## Table of net spin moment per atom, volume per atom and formation energy for crystals that contain copper

The table below lists the net spin moment per atom, volume per atom and formation energy of 12 crystals that contain copper, as I calculated them with PBE in VASP. The mean atomic mass is listed for reference and follows from the formula alone.

```
crystal,structure,net moment per atom (μB),mean atomic mass (u),volume per atom (Å³),formation energy (eV/atom)
NiCu,P4/mmm,0.25,61.1,11.35,0.048
CoNiCu2,P3m1,0.54,61.2,11.43,0.053
Co3Cu2Si,P4_332,0.60,55.3,11.86,0.013
CoCu4Si3,P-31m,0.00,49.7,12.48,-0.037
Ni2Cu3Rh3,R-3m,0.28,77.1,12.88,0.191
ZnIn4CuO8,F-43m,0.07,51.2,13.25,-1.333
Mn3CuAs2,Pnma,1.29,63.0,13.72,-0.057
Sc3Mn2Cu4Si6,Immm,0.00,44.5,14.83,-0.411
SrMnGa4Cu8,I4/mcm,0.00,66.4,15.22,-0.162
CeCu2SiGe,I4mm,0.09,73.6,17.05,-0.533
CeYZn2Cu2P4,Pc,0.09,61.1,18.30,-0.767
CsCuCl3,P6_3/mmc,0.20,60.6,28.19,-1.130
```

In this table the highest formation energy belongs to Ni2Cu3Rh3, with 0.191 eV/atom, and the lowest formation energy to ZnIn4CuO8, with -1.333 eV/atom. The volume per atom and the formation energy tend to move in opposite directions, with some exceptions. I note SrMnGa4Cu8 and ZnIn4CuO8 as one departure from the rule. The volume per atom of SrMnGa4Cu8 (15.22 Å³) is larger than that of ZnIn4CuO8 (13.25 Å³), and still its formation energy, -0.162 eV/atom, is higher than -1.333 eV/atom. The same break occurs between Ni2Cu3Rh3 and NiCu, too. In my data Ni2Cu3Rh3 has a volume per atom of 12.88 Å³ and NiCu one of 11.35 Å³, so the volume per atom of Ni2Cu3Rh3 is larger. Even so, the formation energy of Ni2Cu3Rh3 comes out at 0.191 eV/atom, which is higher than the 0.048 eV/atom of NiCu. For the crystals that contain nickel, 3 in all, the formation energy averages 0.097 eV/atom, while the others average -0.491 eV/atom.